Calculated values of the mean nearest-neighbour distance and elastic constant C11 are reported for 8 crystals that contain magnesium. All calculations were performed with SevenNet at the SevenNet-l3i5 level.

| crystal | mean nearest-neighbour distance (Å) | C11 (GPa) |
|---|---|---|
| MgBePb2As4 (I-4) | 2.4429 | 60.1 |
| RbMg2BO3F2 (R32) | 1.7890 | 92.6 |
| MgHg3Se2S2 (R3m) | 2.6136 | 67.2 |
| Mg2SeS (P3m1) | 2.5095 | 75.9 |
| Mg3Zn2O5 (R-3m) | 2.1358 | 273.1 |
| Mg2Cu2SeS3 (P3m1) | 2.3332 | 83.0 |
| Ca2MgZn3O6 (R3) | 2.0305 | 135.9 |
| MgGa2O4 (spinel) | 2.0026 | 216.2 |

As a general tendency, crystals whose elastic constant C11 is higher have a smaller mean nearest-neighbour distance. One counterexample is found in Mg3Zn2O5, whose elastic constant C11 is higher than that of RbMg2BO3F2 (273.1 GPa against 92.6 GPa) while its mean nearest-neighbour distance is larger (2.1358 Å against 1.7890 Å).